The table below lists mean nearest-neighbour distance and formation energy for 10 crystals of space group P6/mmm. All values were calculated at the MACE-MPA-0 level with MACE.

```
crystal	mean nearest-neighbour distance (Å)	formation energy (eV/atom)
NbSi2	2.58	-0.06
YRu3Si2	2.55	-0.67
CaLi9Co2	2.68	0.22
SrPd5	2.80	-0.38
ZrFe6Ge6	2.52	-0.26
CeZn5	2.71	-0.25
Ag2Hg	2.83	0.10
ThIr5	2.74	-0.41
WSi2	2.51	0.30
YAl2Ru3	2.62	-0.41
```

At the upper end of the mean nearest-neighbour distance range is Ag2Hg with 2.83 Å. At the lower end is WSi2 with 2.51 Å. The mean nearest-neighbour distance and the formation energy show no consistent trend with respect to each other here.